## Computed maximum atomic spin moment, density and mean nearest-neighbour distance for crystals that contain vanadium

We calculated the maximum atomic spin moment, density and mean nearest-neighbour distance of 13 crystals that contain vanadium using PBEsol as implemented in GPAW 26.7.0, and the results are collected in the following table. Unlike the other columns, the mean atomic mass was obtained from the formula rather than from the calculations.

```
crystal            max. spin moment of an atom (μB)  density (g/cm³)  mean atomic mass (u)  mean nearest-neighbour distance (Å)
VBe12 (I4/mmm)                                0.311              2.4                  12.2                               2.1494
VS2 (Pa-3)                                    1.413              4.0                  38.4                               2.3762
Mg2VFeO6 (P4/mmm)                             2.221              4.1                  25.1                               1.9645
RbVCuN2 (P-4m2)                               0.855              4.8                  45.6                               2.1629
TiVO3 (R3c)                                   1.626              4.9                  29.4                               1.9668
NbV2MoS6 (R3)                                 0.422              5.0                  48.3                               2.3560
VFeO3 (R32)                                   3.387              5.3                  31.0                               1.9507
NbV4MoC6 (P-6m2)                              0.120              6.7                  38.7                               2.1218
Nb3VSe6 (P6_322)                              1.745              6.9                  80.3                               2.5255
TiV2Fe3 (P-3m1)                               0.868              7.4                  52.9                               2.4559
VMn3In2B4 (Cm)                                0.806              7.7                  48.9                               2.0684
TaVP2 (P4/mmm)                                0.869              8.1                  73.5                               2.4647
LuVO3 (Imma)                                  1.729              8.3                  54.8                               2.0164
```

The density ranges from 2.4 g/cm³ for VBe12 to 8.3 g/cm³ for LuVO3. In general, a higher mean atomic mass goes along with a higher density in this set.

Not all pairs follow the trend. For RbVCuN2, the mean atomic mass is higher than for VFeO3 (45.6 u against 31.0 u), while the density of RbVCuN2 (4.8 g/cm³) is lower than that of VFeO3 (5.3 g/cm³). The lower density of RbVCuN2 compared with VFeO3, despite its heavier atoms, follows from its larger volume per atom, which is 15.824 Å³ for RbVCuN2 and 9.769 Å³ for VFeO3. NbV2MoS6 and VMn3In2B4 are almost equal in mean atomic mass, at 48.3 u and 48.9 u, but their densities of 5.0 g/cm³ and 7.7 g/cm³ are clearly distinct.